The table below lists the maximum zone-centre phonon frequency without LO shift, shear modulus and bulk modulus of 11 crystals that contain indium. I calculated all values with SevenNet-0+D3(BJ) in SevenNet 0.13.0.

```
crystal      structure  max. phonon at Γ, no LO shift (cm⁻¹)  shear modulus (GPa)  bulk modulus (GPa)
ScAlInN3          P3m1                                634.11                 85.4                 189
Al2GaIn4P7         R3m                                420.29                 26.5                  72
ScInCu2O4         C2/m                                673.83                 29.9                 132
MgAlInO4          Imma                                642.32                 66.1                 154
InCdBiTe           R3m                                149.07                  8.4                  39
LiInBr4           Cmmm                                260.84                  9.6                  21
LiInO2          P4/nmm                                692.35                 35.9                 107
GaIn3TeSe3          Cm                                239.87                 11.0                  28
GaIn4Sb3As2         Cm                                212.80                 13.5                  45
LiInO2        P4_12_12                                601.86                 21.7                  67
GaIn4P5            R3m                                352.20                 26.1                  65
```

Crystals with a higher maximum zone-centre phonon frequency without LO shift mostly have a higher shear modulus as well. The tendency does not hold for ScInCu2O4 and ScAlInN3. The maximum zone-centre phonon frequency without LO shift of ScInCu2O4 is 673.83 cm⁻¹ and that of ScAlInN3 is 634.11 cm⁻¹, but the shear modulus of ScInCu2O4, 29.9 GPa, is lower than the 85.4 GPa of ScAlInN3. Of all the crystals here, LiInO2 (P4/nmm) has the highest maximum zone-centre phonon frequency without LO shift (692.35 cm⁻¹), while InCdBiTe has the lowest (149.07 cm⁻¹).